## Computed ionisation energy and electron affinity of films that contain cadmium

For 11 films that contain cadmium I computed ionisation energy and electron affinity at the PBE0@PBE level in GPAW. The table gives the values. The geometries had been relaxed with PBEsol before I ran these calculations.

| crystal | crystal structure | film | ionisation energy (eV) | electron affinity (eV) |
|---|---|---|---|---|
| CdPbS2(10-10) | R-3m | 5.8 Å | 5.8 | 3.32 |
| ZnCdSe2(010) | Cm | 6.2 Å | 6.8 | 3.28 |
| CdSe(110) | zinc blende | 10.8 Å | 6.6 | 3.84 |
| MgCdTe2(11-20) | P3m1 | 9.2 Å | 6.5 | 2.96 |
| BeCdSeS(11-20) | R3m | 5.8 Å | 7.0 | 3.09 |
| CdS(10-10) | wurtzite | 7.2 Å | 6.9 | 3.69 |
| MgZn2CdTe4(010) | Cm | 6.6 Å | 6.2 | 3.05 |
| MgCd3O4(010) | Amm2 | 13.0 Å | 7.1 | 4.78 |
| Cd2PI(11-20) | P3m1 | 10.9 Å | 5.8 | 3.37 |
| Cd4HgTe5(100) | I-4 | 15.4 Å | 5.9 | 3.84 |
| Cd2TeSe(11-20) | P3m1 | 4.4 Å | 6.6 | 2.93 |

Averaged over the 4 crystals that contain selenium, the ionisation energy is 6.8 eV, against 6.3 eV for the remaining ones. Comparing the electron affinity with the ionisation energy, I find no consistent pattern.